The table contains 20 point defects in crystals that contain silver together with their distance to the site's neighbours and change in volume per atom, which were calculated with SevenNet-l3i5 in SevenNet.

```
crystal,crystal structure,defect,mean distance to neighbours (Å),change in volume (%)
Ta2AgSb3,P-4m2,"Pt-doped, cell of 24 atoms",2.806,-0.18
Ag4Br3Cl,Pm-3m,"Li-doped, cell of 32 atoms",2.819,-0.59
InAgO2,R-3m,"P-doped, cell of 28 atoms",2.428,3.69
AgCl,rock salt,"Mg-doped, cell of 32 atoms",2.538,0.62
AgAuSb,P4/nmm,"Ni-doped, cell of 24 atoms",2.768,-2.71
BeAg2SiS4,I-4,"Sn-doped, cell of 40 atoms",2.437,2.24
CsAg3S2,C2/m,"As-doped, cell of 36 atoms",2.658,0.75
SrAgAs,P6_3/mmc,"Cd-doped, cell of 24 atoms",2.667,1.37
SrGaAg2,R-3m,25% Ca,3.508,-2.01
CaCoAgAs2,I-4m2,"Ni-doped, cell of 30 atoms",2.612,-0.07
AlNiAg,I4mm,"Co-doped, cell of 27 atoms",2.408,-0.04
Ag12Sn3Sb,Pmm2,4.17% Mg,3.030,0.35
Na3AgO2,Ibam,"Mg-doped, cell of 24 atoms",2.112,-1.02
AgSbO3,Fd-3m,"Ge-doped, cell of 40 atoms",1.921,-2.11
Ag5Pb2O6,P-31m,16.7% As,1.923,-2.42
AgAuPt2,P2/m,12.5% Ga,2.818,-0.65
Mg2AlAgTe4,I-42m,"S-doped, cell of 40 atoms",2.525,-1.89
AlAgSb4O12,P2/m,12.5% Sn,2.093,-0.88
Na3Ag2Cl5,R-3m,"Br-doped, cell of 30 atoms",2.939,1.20
Ag,fcc,6.25% Pd,2.919,-0.99
```

The largest distance to the site's neighbours in the table was found for SrGaAg2 with 25% Ca, at 3.508 Å, while the smallest distance to the site's neighbours was that of Ge-doped AgSbO3, at 1.921 Å. Sorting the crystals by distance to the site's neighbours did not bring them into any recognisable order of change in volume per atom.